Crystals of four elements: minimum direct gaps

I ran r2SCAN+rVV10 calculations in VASP 6.6.1 for 12 crystals of four elements, and the table collects the resulting minimum direct gaps. I used crystal structures that had already been relaxed with r2SCAN. Unlike the other values, the mean atomic mass comes straight from the chemical formula.

```
crystal	mean atomic mass (u)	minimum direct gap (eV)
AlGaIn2Sb4 (Cm)	101.67	0.3
AlIn2SbAs2 (Imm2)	88.04	0.4
BaCdSbF (P4/nmm)	97.62	0.5
Ge3Sb2Te3S3 (Cm)	85.49	0.7
ZrHfSn2S8 (C2/m)	63.63	0.7
Ba2Li2CS (P-6m2)	55.44	0.8
Sr2NbAlO6 (P4/mmm)	39.11	1.4
ZrHf2SnS8 (I-42m)	68.62	1.6
Sc2Al2InN5 (Immm)	32.87	2.0
Ba4Ti5PbO15 (P4/mmm)	49.43	2.4
Sr3HfTi2O9 (P4/mmm)	45.41	2.5
CsLiSn4Cl10 (I422)	60.57	3.3
```

I see a general tendency for the minimum direct gap to be smaller when the mean atomic mass is higher. It is a tendency, not a law. The tendency does not hold for CsLiSn4Cl10 compared with Sr2NbAlO6. Although the mean atomic mass of CsLiSn4Cl10 is higher (60.57 u against 39.11 u), its minimum direct gap, 3.3 eV, is larger than the 1.4 eV of Sr2NbAlO6. CsLiSn4Cl10 has the largest minimum direct gap here (3.3 eV), while AlGaIn2Sb4 sits at the other end with 0.3 eV.